## Crystals that contain sulfur and their effective electron mass and band gap

Here you find calculated effective electron mass and band gap for 14 crystals that contain sulfur. The method is WC, and the program is FLEUR. Structure relaxation was a separate step. It used another method, PBEsol.

```
crystal       structure  electron mass (mₑ)  band gap (eV)
TaCu3S4           P-43m               1.243          1.882
KYS2               R-3m               0.548          2.181
NaLiS2             P3m1               0.487          1.105
Na8SeS3           Pm-3m               0.269          2.308
MgS            wurtzite               0.254          3.303
Na8Se3S           Pm-3m               0.240          2.090
CuAg3S2            Ibam               0.236          0.699
KAsS2              R-3m               0.217          1.041
BaPb3Se2S2         R-3m               0.190          0.709
SrPb3Se2S2         R-3m               0.176          0.682
ZnS         zinc blende               0.167          2.052
CaPb3Se2S2         R-3m               0.167          0.602
Ge2TeS               Cm               0.163          0.444
NaCuS            P4/nmm               0.106          0.341
```

- TaCu3S4 has the largest effective electron mass in the table, with 1.243 mₑ. NaCuS has the smallest effective electron mass, with 0.106 mₑ.
- Crystals with a larger band gap tend to have a larger effective electron mass as well.
- Not all crystals follow it. ZnS has a larger band gap than CuAg3S2, 2.052 eV versus 0.699 eV. Its effective electron mass, however, is smaller: 0.167 mₑ versus 0.236 mₑ.
- MgS and TaCu3S4 are also an exception. MgS has the larger band gap (3.303 eV against 1.882 eV). But its effective electron mass is smaller: 0.254 mₑ against 1.243 mₑ.
- Of the crystals listed, 3 contain copper. Their effective electron mass averages 0.528 mₑ, against 0.262 mₑ for the others.

With WC, calculated band gaps usually fall below measured ones.